# Calculated mean nearest-neighbour distance and net spin moment per atom of films with (010) faces that contain cobalt

For 11 films with (010) faces that contain cobalt, the mean nearest-neighbour distance and net spin moment per atom were calculated with PBEsol, using GPAW 26.7.0. The results are given in the table below.

```
crystal         crystal structure                     film  mean nearest-neighbour distance (Å)  net moment per atom (μB)
AlCo2Ir(010)                 Immm                    8.2 Å                                 2.46                       0.8
MgCoF4(010)                  Cmmm                   13.2 Å                                 1.98                       0.5
CdCoF4(010)                  Cmmm                   13.9 Å                                 2.06                       0.5
FeCoB2(010)                Pmc2_1                   11.7 Å                                 1.93                       0.3
FeCo(010)                    Cmmm                    8.0 Å                                 2.39                       2.2
Fe3Co5Ru2(010)                  –  10 Å, Ru at the surface                                 2.40                       1.8
FeCoB(010)                   Ima2                    5.0 Å                                 1.99                       1.1
Co2Ge(010)                   Pnma                    5.7 Å                                 2.38                       0.7
MnCoSi(010)                  Pnma                    5.4 Å                                 2.30                       1.3
Mn2Fe3Co5(010)                  –  10 Å, Mn at the surface                                 2.39                       2.2
Fe3Co5Cu2(010)                  –  10 Å, Cu at the surface                                 2.38                       1.7
```

The mean nearest-neighbour distance and the net spin moment per atom mostly move in the same direction. A crystal with a larger mean nearest-neighbour distance usually also has a larger net spin moment per atom. Compare AlCo2Ir(010) and Fe3Co5Cu2(010): the mean nearest-neighbour distance is larger for AlCo2Ir(010) (2.46 Å as opposed to 2.38 Å), yet the net spin moment per atom of AlCo2Ir(010) is smaller, at 0.8 μB against 1.7 μB.